Calculated ionisation energy, band gap and electron affinity of films that contain magnesium

The table below lists the ionisation energy, band gap and electron affinity of 15 films that contain magnesium, all calculated with r2SCAN+rVV10 in VASP 6.6.1. The atomic positions and cell shapes were optimized in advance with another method, r2SCAN.

| crystal | crystal structure | film | ionisation energy (eV) | band gap (eV) | electron affinity (eV) |
|---|---|---|---|---|---|
| MgSiAs2(110) | I-42d | 6.3 Å | 5.3 | 0.59 | 4.68 |
| Mg2TaN3(010) | C2/m | 13.9 Å | 4.7 | 0.55 | 4.17 |
| MgHg2Te3(100) | I-4m2 | 9.2 Å | 5.4 | 1.28 | 4.16 |
| MgCdSe2(11-20) | R3m | 10.8 Å | 6.2 | 2.31 | 3.90 |
| MgBeHgS3(11-20) | P3m1 | 5.8 Å | 6.1 | 2.45 | 3.61 |
| MgZnO2(11-20) | P3m1 | 6.5 Å | 5.9 | 2.68 | 3.24 |
| MgSe(11-20) | – | 8 Å, Se at the surface | 6.6 | 3.47 | 3.13 |
| MgPbS2(010) | Pmmn | 17.1 Å | 4.7 | 1.75 | 3.00 |
| Mg4PBr5(10-10) | P-62m | 13.6 Å | 5.8 | 2.85 | 2.94 |
| KMgBi(100) | P4/nmm | 12.2 Å | 3.7 | 0.75 | 2.94 |
| MgTe(11-20) | wurtzite | 9.1 Å | 6.2 | 3.30 | 2.91 |
| Mg2SeS(110) | P4/mmm | 10.6 Å | 5.8 | 3.06 | 2.71 |
| MgSiN2(11-20) | R-3m | 7.1 Å | 4.3 | 1.73 | 2.59 |
| MgSiO3(11-20) | R3c | 9.7 Å | 6.8 | 4.31 | 2.47 |
| MgHf2O5(001) | Cmcm | 10.4 Å | 5.7 | 4.10 | 1.55 |

Among the crystals in the table, MgSiO3(11-20) has the highest ionisation energy, at 6.8 eV, and KMgBi(100) the lowest, at 3.7 eV. In general, the band gap is larger where the ionisation energy is higher, with some exceptions. A case that does not fit is that of MgCdSe2(11-20) and MgHf2O5(001). The ionisation energy is 6.2 eV for MgCdSe2(11-20) and 5.7 eV for MgHf2O5(001), and the band gap is 2.31 eV and 4.10 eV, so the crystal with the higher ionisation energy here has the smaller band gap. Likewise, MgSiAs2(110) has a higher ionisation energy than MgSiN2(11-20) (5.3 eV and 4.3 eV, respectively), and yet its band gap is smaller, with 0.59 eV compared with 1.73 eV. If the table is divided into the 3 crystals that contain selenium and the others, the mean ionisation energy of the two groups is 6.2 eV and 5.4 eV respectively.